# Point defects in crystals that contain molybdenum: maximum atomic spin moment and distance to the site's neighbours

The table below covers 8 point defects in crystals that contain molybdenum and gives the maximum atomic spin moment and distance to the site's neighbours of each. PBEsol calculations in VASP 6.6.1 supply every value.

```
crystal    crystal structure                      defect  max. spin moment of an atom (μB)  mean distance to neighbours (Å)
TaWMoN3                   R3  Mn-doped, cell of 24 atoms                              3.22                             2.22
VMoN2                   P3m1                    12.5% Fe                              1.97                             2.10
MoSe2                      –               25% Fe, sheet                              1.87                             2.44
Co4WMo                 F-43m                    6.25% Mn                              1.30                             2.29
Sr2NiMoO6               I4/m                     16.7% N                              0.76                             1.83
WMoO6                   P4mm                     4.17% N                              0.38                             1.80
MoS2                       –             7.14% Cl, sheet                              0.23                             2.51
AlMoB                   Cmcm  Mn-doped, cell of 30 atoms                              0.02                             2.29
```

MoS2 with 7.14% Cl has the largest distance to the site's neighbours in the table, at 2.51 Å, and WMoO6 with 4.17% N has the smallest, at 1.80 Å. Across these crystals, the distance to the site's neighbours and the maximum atomic spin moment do not relate in any obvious pattern.